For 8 crystals of space group Cm, the minimum direct gap, effective electron mass and effective hole mass were calculated in VASP with PBE+D3(BJ), and the table collects the results. Unlike the other columns, the mean atomic mass was fixed by the formula alone.

```
crystal,minimum direct gap (eV),mean atomic mass (u),electron mass (mₑ),hole mass (mₑ)
Ga2In2TeSe3,0.3,92,0.07,0.12
In6TeSe2S3,0.4,89,0.09,0.15
Ga6SeS5,1.3,55,0.17,0.35
Sc3BiTe5Se,0.5,106,0.31,0.27
Ga4Te2SeS,0.5,81,0.31,0.23
AlInSe2,1.2,75,0.33,0.33
Pt2Sn2SeS7,1.2,78,0.45,0.58
Ta2PdBr3N3,0.9,83,2.39,0.69
```

The effective electron mass ranged from 0.07 mₑ for Ga2In2TeSe3 to 2.39 mₑ for Ta2PdBr3N3. As a tendency, crystals with a larger effective electron mass also showed a larger effective hole mass. Sc3BiTe5Se and Ga6SeS5 went against this. Sc3BiTe5Se had the larger effective electron mass, 0.31 mₑ against 0.17 mₑ, but its effective hole mass, 0.27 mₑ, was smaller than the 0.35 mₑ of Ga6SeS5.